**Computed minimum direct gaps for crystals of four elements**

Here are the minimum direct gaps I calculated for 8 crystals of four elements, using HSE06 as implemented in VASP 6.6.1. The geometries come from an earlier relaxation with PBE, not from these calculations. I included the mean atomic mass, though it comes from the formula alone and not from the calculations.

```
crystal            mean atomic mass (u)  minimum direct gap (eV)
ScAl2GaN4 (P4mm)                     28                     1.93
CaLa4CdSe8 (I-4)                     96                     2.16
InAgSi2O6 (I-42m)                    37                     2.67
YBe2N2Cl (P-6m2)                     28                     2.73
SrTi2SnO6 (Fm-3m)                    40                     3.03
TiZnBi2O6 (P4mm)                     63                     3.72
CsRbICl (R3m)                        95                     4.82
ScTaSi2O8 (I-4m2)                    34                     5.47
```

Of all the crystals in the table, ScTaSi2O8 has the largest minimum direct gap, at 5.47 eV, while ScAl2GaN4 has the smallest, at 1.93 eV. I looked for a link between the minimum direct gap and the mean atomic mass, but within this table there is none that stands out.